Below you'll find formation energy and mean nearest-neighbour distance of 8 crystals of four elements, as calculated with PBEsol in Quantum ESPRESSO 7.5. Mean atomic masses are taken from the formulas rather than calculated.

```
crystal       structure  formation energy (eV/atom)  mean nearest-neighbour distance (Å)  mean atomic mass (u)
Sr2TaFeO6        P4/mmm                      −2.688                                2.093                 50.80
Sc2GaIn2N5          R3m                      −0.795                                2.232                 45.93
Sc2GeTe2Se2          P1                      −0.952                                2.702                 82.24
ZrHfTi4N6          P3m1                      −1.923                                2.142                 45.44
Y2InPdSn4        P4/mmm                      −0.607                                3.110                109.24
Ni5Pd3Si2Ge2       P3m1                      −0.429                                2.391                 67.85
ZrTi2WO8           Pmmm                      −2.820                                1.982                 41.57
HfTiPb2O6          P4mm                      −2.519                                2.042                 73.68
```

The largest mean nearest-neighbour distance in the table belongs to Y2InPdSn4 at 3.110 Å, and the smallest to ZrTi2WO8 at 1.982 Å. There is a tendency for formation energy and mean nearest-neighbour distance to rise together: where the formation energy is higher, the mean nearest-neighbour distance is usually larger too. Against the tendency, Sc2GaIn2N5 and Sc2GeTe2Se2 stand the other way round in mean nearest-neighbour distance: Sc2GaIn2N5 has the higher formation energy (−0.795 eV/atom vs. −0.952 eV/atom), but a mean nearest-neighbour distance of 2.232 Å, which is smaller than 2.702 Å.